# Calculated maximum zone-centre phonon frequency without LO shift and transverse speed of sound of crystals of three elements

In the table, calculated values of the maximum zone-centre phonon frequency without LO shift and transverse speed of sound are given for 10 crystals of three elements. The calculations were performed with UPET at the PET-MAD-S 1.6 level. The mean atomic mass is not a result of the calculations but follows directly from the chemical formula.

| crystal | max. phonon at Γ, no LO shift (cm⁻¹) | mean atomic mass (u) | transverse speed of sound (km/s) |
|---|---|---|---|
| Si3Ge3Sn2 (Cm) | 454.0 | 67.45 | 2.8 |
| Rb4SnS4 (P-43m) | 325.4 | 65.42 | 1.9 |
| TiMoN2 (Pnnm) | 541.3 | 42.96 | 4.7 |
| AlCu2Pt (P-3m1) | 325.7 | 87.29 | 2.5 |
| In3AsP2 (I4/mmm) | 246.5 | 80.22 | 2.6 |
| WMo3N4 (C2/m) | 628.7 | 65.96 | 3.9 |
| La4Bi3Sb (Pm-3m) | 100.8 | 163.04 | 1.8 |
| VTlC2 (R3m) | 769.9 | 69.84 | 2.1 |
| TiNb2C3 (P-3m1) | 584.5 | 44.95 | 4.9 |
| Ru3WO8 (Pmmm) | 722.1 | 51.25 | 3.4 |

Of all entries, TiNb2C3 has the highest transverse speed of sound and La4Bi3Sb the lowest, with 4.9 km/s and 1.8 km/s respectively. The transverse speed of sound and the mean atomic mass are found to change in opposite directions in most cases. A departure from this tendency is seen for In3AsP2 and Rb4SnS4. Although the transverse speed of sound of In3AsP2 (2.6 km/s) is higher than that of Rb4SnS4 (1.9 km/s), its mean atomic mass is higher, at 80.22 u against 65.42 u.